## Computed shear modulus, Debye temperature and Poisson's ratio across crystals that contain niobium

For 14 crystals that contain niobium, the shear modulus, Debye temperature and Poisson's ratio were calculated with PET-OMat-S using UPET 0.3.1. The results are given below.

| crystal | structure | shear modulus (GPa) | elastic Debye temperature (K) | Poisson's ratio |
|---|---|---|---|---|
| Nb2VCN2 | Amm2 | 203 | 794 | 0.23 |
| TiNb2MoN4 | P3m1 | 199 | 769 | 0.23 |
| TaNb3N4 | P-6m2 | 177 | 635 | 0.27 |
| Ta3NbC4 | Pm-3m | 174 | 549 | 0.26 |
| HfTiNbN3 | P-3m1 | 132 | 567 | 0.29 |
| ZrHfNbN3 | I4mm | 126 | 528 | 0.29 |
| ZrHfNbN3 | Imm2 | 121 | 519 | 0.30 |
| Nb3AsP2 | Fdd2 | 98 | 490 | 0.26 |
| TaNb4C5 | P-6m2 | 86 | 464 | 0.36 |
| NbCoCu | Imma | 77 | 410 | 0.31 |
| NbMnAs2 | P-3m1 | 71 | 401 | 0.22 |
| NbMo | Cmm2 | 57 | 324 | 0.37 |
| Nb6BiSb | Pm-3 | 44 | 267 | 0.37 |
| TaNb | P4/nmm | 15 | 142 | 0.46 |

Crystals with a higher Poisson's ratio tend to have a lower shear modulus. The tendency does not hold for HfTiNbN3 and NbMnAs2. The Poisson's ratio of HfTiNbN3 is higher, 0.29 against 0.22, but its shear modulus, 132 GPa, is higher than that of NbMnAs2, 71 GPa.